GPAW was used to compute the minimum direct gaps of 13 crystals that contain aluminium with PBE. The table collects the results. The atom positions and cell shapes come from an earlier relaxation with r2SCAN. No calculation went into the mean atomic mass. The formula determines it.

```
crystal    structure  mean atomic mass (u)  minimum direct gap (eV)
AlGaBAs3        P3m1                 55.38                     0.34
AlGa2PN2       I-4m2                 37.57                     0.45
Sc2AlBN4          Pm                 22.97                     0.46
GaAlSb2       Pmc2_1                 85.06                     0.55
SrTiAl2O6     P4/mmm                 28.54                     0.88
CaTiAl2O6     P4/mmm                 23.79                     0.89
MgTiAl2O6     P4/mmm                 22.21                     0.96
AlAgO2        Pna2_1                 41.71                     1.05
BeAl2P2S       P-6m2                 26.16                     1.07
Al2GaAs3        Imm2                 58.08                     1.46
LaMgAlO4        I4mm                 36.31                     2.78
AlBiO3           R3m                 56.79                     2.99
Lu2ScAlO6       I4/m                 51.79                     3.71
```

There is no obvious pattern between the minimum direct gap and the mean atomic mass in these data.